This data set holds 13 crystals that contain lead with their density and mean nearest-neighbour distance, all calculated with PBEsol using GPAW.

| crystal | structure | density (g/cm³) | mean nearest-neighbour distance (Å) |
|---|---|---|---|
| BaSrPb2O6 | Imm2 | 8.0 | 2.246 |
| PtPb4 | P4/nbm | 12.8 | 2.897 |
| SiPb3 | P3m1 | 7.8 | 2.750 |
| Ag2GePbS4 | I-4 | 5.3 | 2.387 |
| Cs2Pb2BrCl5 | I4/mmm | 4.3 | 3.049 |
| Ti4Pb2ClO9F | Cm | 5.8 | 2.008 |
| PbBiO3 | cubic perovskite | 9.6 | 2.333 |
| TaPb2BiO6 | Pmna | 10.0 | 2.151 |
| BaPb2 | CdI2 type | 8.4 | 3.216 |
| SiPb | I-4m2 | 8.4 | 2.856 |
| SrInPb | Pnma | 7.3 | 3.170 |
| Li2GePbTe4 | I-4 | 4.9 | 2.706 |
| CaTi2PbO6 | P4mm | 6.0 | 1.994 |

Of all entries, PtPb4 had the highest density, at 12.8 g/cm³, and Cs2Pb2BrCl5 the lowest, at 4.3 g/cm³. No clear connection between the mean nearest-neighbour distance and the density appeared in these data. Although PtPb4 and SiPb were close in mean nearest-neighbour distance, at 2.897 Å and 2.856 Å, their densities of 12.8 g/cm³ and 8.4 g/cm³ were clearly apart.